For 9 crystals that contain copper, the shear modulus and minimum optical phonon frequency below were calculated with PBEsol using VASP 6.6.1.

```
crystal            shear modulus (GPa)  min. optical phonon at Γ (cm⁻¹)
InCuTe2 (I-42d)                   20.8                               49
LiCu4BiO4 (C2)                    19.8                               56
CuIr2 (I4/mcm)                    53.8                               57
Al2CuSe4 (spinel)                 25.4                               85
TaAlCuPt (F-43m)                  36.7                              110
ScGaCu2 (Heusler)                 43.3                              122
Ta2Al3Cu (R-3m)                  128.0                              123
TiCu3 (Fm-3m)                     44.0                              159
AlCu (NiAs type)                  53.8                              159
```

Crystals with a higher shear modulus mostly have a higher minimum optical phonon frequency. CuIr2 and ScGaCu2 run against the tendency. CuIr2 has the higher shear modulus, 53.8 GPa against 43.3 GPa, yet the lower minimum optical phonon frequency, 57 cm⁻¹ against 122 cm⁻¹.